### Films that contain titanium: work function, mean nearest-neighbour distance and surface energy

The table lists 10 films that contain titanium with their work function, mean nearest-neighbour distance and surface energy. All values were calculated with PBEsol in VASP 6.6.1.

```
crystal,crystal structure,film,work function (eV),mean nearest-neighbour distance (Å),surface energy (J/m²)
ZrTi(100),Pmmn,9.2 Å,3.2,2.84,1.801
TiMoN2(10-10),P-3m1,9.8 Å,4.3,2.08,2.213
Ti2Zn(001),I4/mmm,5.4 Å,4.1,2.69,2.674
Ti2O3(10-11),R-3c,8.3 Å,3.6,1.90,1.785
TiAlNiRu(110),P4mm,6.4 Å,4.7,2.49,2.143
ZrHfTi2N4(100),I4/mmm,8.8 Å,2.4,2.10,1.542
Ti3Ag(0001),P6_3/mmc,9.6 Å,4.3,2.80,1.891
TiZn3(111),Cu3Au type,6.7 Å,4.0,2.68,1.670
TiAlCoRh(110),P4mm,6.4 Å,4.7,2.47,1.959
Ti2Ta2Nb2C3(001),C2/m,21.7 Å,4.5,2.12,2.695
```

As a rule, the work function is larger where the surface energy is higher. The rule does not always hold. Among the departures from this tendency is Ti2Zn(001). Its surface energy of 2.674 J/m² exceeds the 1.959 J/m² of TiAlCoRh(110), whereas its work function (4.1 eV) is smaller than the 4.7 eV found for TiAlCoRh(110).